# Notes on crystals of space group P4/mmm that contain oxygen: minimum direct gaps

Calculations with HSE06 in VASP give the minimum direct gaps of 9 crystals of space group P4/mmm that contain oxygen. The table collects the results. The crystal structures had been relaxed beforehand with PBE. The mean atomic mass is not a result of the calculations. It follows directly from the formula.

```
crystal,minimum direct gap (eV),mean atomic mass (u)
NaLaTi2O6,3.57,35
Ba2SrHf3O9,5.41,69
Ti2SnPbO6,2.34,52
Sr2TiPbO6,1.88,53
Ba2ZrPbO6,2.80,67
Sr3Zr2HfO9,5.30,51
HfTi2Ge3O9,3.01,42
Na6IBrO2,3.22,38
Sr2ScTaO6,2.83,50
```

Of all entries, Ba2SrHf3O9 has the largest minimum direct gap (5.41 eV). At the other end stands Sr2TiPbO6, with 1.88 eV. The table gives no sign of a clear link between the minimum direct gap and the mean atomic mass. The crystals Ba2ZrPbO6 and Sr2ScTaO6 have almost equal minimum direct gap (2.80 eV and 2.83 eV). Yet their mean atomic mass is clearly different (67 u and 50 u).